## Crystals that contain calcium and their calculated mean nearest-neighbour distance and maximum atomic spin moment

The following table contains mean nearest-neighbour distance and maximum atomic spin moment for 16 crystals that contain calcium. The values were calculated with VASP at the PBEsol level.

```
crystal	structure	mean nearest-neighbour distance (Å)	max. spin moment of an atom (μB)
CaScFe4	F-43m	2.60	1.6
CaCoSi2O6	C2/c	1.74	2.6
CaMgMnO4	I4mm	1.92	2.5
Ca3Ce3Sn2	Pmmm	3.25	1.0
Ba2Ca2Fe3HgO8	P4/mmm	2.11	2.7
CaMnO3	I4/mcm	1.98	2.5
Ca2LaRuO6	R-3	2.07	2.0
Ca2FeSnO6	P4/mmm	2.04	2.8
Ca2HfMnBi4	P-4m2	3.05	3.4
Ca2VGeO6	P4/mmm	2.02	0.7
CaLa2CrO6	R-3	2.04	1.9
CaRuO3	Imma	2.03	1.0
CaLi9Co2	P6/mmm	2.62	1.3
Ca3Ru2O7	I4/mmm	2.05	1.2
Ca2RuO4	Cmce	2.05	0.8
CaMnCdO4	I4mm	1.97	2.5
```

The values in the table give no indication of a clear link between the mean nearest-neighbour distance and the maximum atomic spin moment. The mean maximum atomic spin moment amounts to 2.7 μB among the 4 crystals that contain manganese and to 1.6 μB among the rest.